## Computed data for films that contain gallium: surface energy, band gap, electron affinity and ionisation energy

We calculated the surface energy, band gap, electron affinity and ionisation energy of 19 films that contain gallium with PBE in VASP. The table collects the results.

```
crystal	crystal structure	film	surface energy (J/m²)	band gap (eV)	electron affinity (eV)	ionisation energy (eV)
GaInSb2(11-20)	P3m1	4.5 Å	0.28	1.337	3.7	5.04
Ga2SeS2(100)	Imm2	5.6 Å	0.33	1.708	4.2	5.91
Ga5SbAs4(010)	Cm	4.1 Å	0.40	1.335	3.8	5.13
GaInAsP(010)	Pmc2_1	7.2 Å	0.45	1.081	3.8	4.87
Al3GaSb4(11-20)	R3m	11.0 Å	0.51	0.570	4.2	4.74
GaAlAs2(11-20)	P3m1	10.1 Å	0.56	1.344	3.9	5.25
Al3Ga2SbAs4(11-20)	R3m	8.3 Å	0.56	0.981	4.1	5.06
GaAs(110)	zinc blende	18.4 Å	0.57	0.657	4.2	4.88
CaGa2P2(11-20)	P6_3/mmc	3.9 Å	0.62	0.670	3.2	3.83
GaP(10-10)	wurtzite	13.4 Å	0.64	1.372	3.9	5.23
Al2GaAs2P(010)	Imm2	12.0 Å	0.73	1.141	4.1	5.26
Ga6AsP5(100)	C2	17.6 Å	0.74	1.063	4.1	5.21
ScGaN2(010)	Pmmn	9.0 Å	0.85	1.581	2.6	4.18
AlGaTeO6(100)	P-42_1m	4.6 Å	0.93	1.796	6.2	8.03
Ga2O3(11-20)	R-3	7.6 Å	0.97	2.030	5.7	7.73
Sc3GaN4(100)	I4/mmm	11.2 Å	0.99	0.886	3.0	3.85
GaAlN2(010)	Pmc2_1	16.5 Å	1.63	2.173	3.6	5.75
Sc2Al3GaN6(100)	C2/m	13.6 Å	2.31	0.824	2.9	3.73
ScAlGaN3(11-20)	P3m1	4.6 Å	2.48	0.438	3.6	4.08
```

Crystals with a higher ionisation energy tend to have a larger band gap. Compared with ScGaN2(010), Ga6AsP5(100) has the higher ionisation energy (5.21 eV against 4.18 eV), yet its band gap is smaller, at 1.063 eV against 1.581 eV.